**Tabulated mean nearest-neighbour distance and surface energy for films that contain gallium**

The table below lists the mean nearest-neighbour distance and surface energy of 12 films that contain gallium. All values were calculated with PET-OMat-S using UPET.

```
crystal,crystal structure,film,mean nearest-neighbour distance (Å),surface energy (J/m²)
Al2GaInTe3Se(010),Immm,5.8 Å,2.80,0.08
VGaSb(0001),P3_112,6.9 Å,2.71,0.85
NaLiGa8(010),C2/m,8.4 Å,2.69,0.50
Ga3Sb2As(11-20),P3m1,6.3 Å,2.58,0.46
Ga3Co2Ir(110),P4/mmm,6.2 Å,2.50,1.29
Al2Ga3As5(11-20),R3m,8.0 Å,2.46,0.61
MnGaCo2(110),Heusler,6.1 Å,2.43,2.13
Ga3In2P5(11-20),R3m,5.9 Å,2.42,0.66
Al3Ga2As3P2(010),Cm,7.9 Å,2.39,0.70
GaInAsN(11-20),R3m,5.4 Å,2.18,0.18
Sc3GaIn2N6(010),C2/m,9.6 Å,2.12,1.73
Ga2AsN(11-20),P3m1,5.4 Å,2.05,0.28
```

Within this set of crystals, the surface energy shows no evident dependence on the mean nearest-neighbour distance.